The following table holds the formation energy and Drude plasma energy of 6 crystals that contain boron. Each value was obtained from a PBE calculation in GPAW 26.7.0.

\begin{tabular}{lrr}
\hline
crystal & formation energy (eV/atom) & Drude plasma energy (eV) \\
\hline
MoB2 (P6/mmm) & -0.30 & 8.1 \\
MgB2 (P6/mmm) & -0.13 & 7.0 \\
TiTaB2 (R-3m) & -0.52 & 6.2 \\
ZrB2 (P6/mmm) & -1.03 & 4.3 \\
Sc2Ge2B (I4/mmm) & -0.08 & 3.8 \\
Sc2BC2 (I4/mmm) & -0.64 & 3.8 \\
\hline
\end{tabular}

The formation energy ranges from -1.03 eV/atom for ZrB2 to -0.08 eV/atom for Sc2Ge2B. Within this set, knowing the Drude plasma energy of a crystal says little about its formation energy.